The table lists the minimum optical phonon frequency, bulk modulus and longitudinal speed of sound of 10 crystals of two elements, calculated with PBEsol in Quantum ESPRESSO.

| crystal | structure | min. optical phonon at Γ (cm⁻¹) | bulk modulus (GPa) | longitudinal speed of sound (km/s) |
|---|---|---|---|---|
| HfIr2 | cubic Laves | -88 | 280.96 | 4.956 |
| Al3Pt | Pm-3n | 89 | 137.33 | 5.142 |
| PdAs2 | Pa-3 | 91 | 129.34 | 5.064 |
| Na2Te | antifluorite | 137 | 20.21 | 3.418 |
| WMo | Cmmm | 144 | 304.11 | 5.731 |
| PtRu | P4/mmm | 164 | 320.88 | 5.604 |
| Al2O3 | C2/m | 186 | 192.75 | 9.580 |
| CoSi | P2_13 | 201 | 241.47 | 7.747 |
| Ru2P | antifluorite | 207 | 271.30 | 6.085 |
| Mg2Ge | antifluorite | 216 | 52.60 | 5.904 |

The bulk modulus ranges from 20.21 GPa for Na2Te to 320.88 GPa for PtRu. The bulk modulus does not follow the longitudinal speed of sound in any evident way in these data.

Where a phonon frequency is listed as negative, the frequency is in fact imaginary. It follows that the structure cannot be stable in this form.